The table lists the minimum direct gap, ionisation energy and electron affinity of 7 films with (100) faces that contain oxygen, calculated with HSE06 in the unnamed plane-wave code. Geometries come from a prior relaxation with r2SCAN.

| crystal | crystal structure | film | minimum direct gap (eV) | ionisation energy (eV) | electron affinity (eV) |
|---|---|---|---|---|---|
| Ba2Sr2P2O(100) | I4/mmm | 4.8 Å | 1.235 | 2.473 | 1.347 |
| BaSrCa2Sb2O(100) | I4mm | 4.8 Å | 1.123 | 2.623 | 1.500 |
| Sr2Ca2BiSbO(100) | I4mm | 9.5 Å | 0.427 | 2.844 | 2.417 |
| KLaTiO4(100) | P4/nmm | 7.6 Å | 4.422 | 5.428 | 1.033 |
| Li2MgZrO4(100) | I-4m2 | 8.4 Å | 5.193 | 6.268 | 1.075 |
| ZrTiO4(100) | Pmma | 5.8 Å | 4.170 | 7.440 | 3.645 |
| ThHfSi2O8(100) | I-4m2 | 6.9 Å | 5.773 | 8.098 | 2.483 |

Ionisation energy and minimum direct gap tend to rise together: a higher ionisation energy mostly means a larger minimum direct gap. Sr2Ca2BiSbO(100) and Ba2Sr2P2O(100) run against the tendency. Sr2Ca2BiSbO(100) has the higher ionisation energy, 2.844 eV against 2.473 eV, yet the smaller minimum direct gap, 0.427 eV against 1.235 eV. The ionisation energy averages 2.647 eV among the 3 crystals that contain strontium and 6.809 eV among the others. The highest ionisation energy belongs to ThHfSi2O8(100) (8.098 eV), the lowest ionisation energy to Ba2Sr2P2O(100) (2.473 eV).